## Project table of crystals of three elements with bulk modulus, Young's modulus, density and Poisson's ratio

This table holds the bulk modulus, Young's modulus, density and Poisson's ratio for 10 crystals of three elements. None of it is measured: the numbers were computed with SevenNet-l3i5, using SevenNet.

| crystal | structure | bulk modulus (GPa) | Young's modulus (GPa) | density (g/cm³) | Poisson's ratio |
|---|---|---|---|---|---|
| GaCu2Bi | P-6m2 | 76.7 | 32 | 8.877 | 0.4308 |
| CdCuO2 | P-4m2 | 82.2 | 73 | 7.036 | 0.3512 |
| Si4Ge3C | P-43m | 82.8 | 97 | 3.793 | 0.3048 |
| CdNi2Si | P6_3/mmc | 113.9 | 129 | 7.645 | 0.3117 |
| Co2CuPt | P2/m | 216.2 | 177 | 12.499 | 0.3636 |
| Ta3Nb3Fe7 | R3m | 196.8 | 180 | 10.966 | 0.3477 |
| MgGe2O5 | Cmcm | 158.8 | 190 | 4.683 | 0.3009 |
| Hf7TiC5 | Cm | 169.0 | 215 | 11.452 | 0.2881 |
| ScTaO4 | P2_1/c | 195.3 | 239 | 6.584 | 0.2959 |
| ScAl3O6 | R3 | 209.0 | 284 | 3.895 | 0.2734 |

The Poisson's ratio ranges from 0.2734 for ScAl3O6 up to 0.4308 for GaCu2Bi. If you sort by Young's modulus, you will see the Poisson's ratio fall as the Young's modulus rises for most of the crystals, though not for every one. Take Co2CuPt (Young's modulus 177 GPa, Poisson's ratio 0.3636) and Si4Ge3C (Young's modulus 97 GPa, Poisson's ratio 0.3048). The first has the higher Young's modulus, but its Poisson's ratio is higher, which goes against the trend. Averaged over the 3 crystals that contain copper, the Poisson's ratio is 0.3819, compared with 0.3032 for the remaining ones.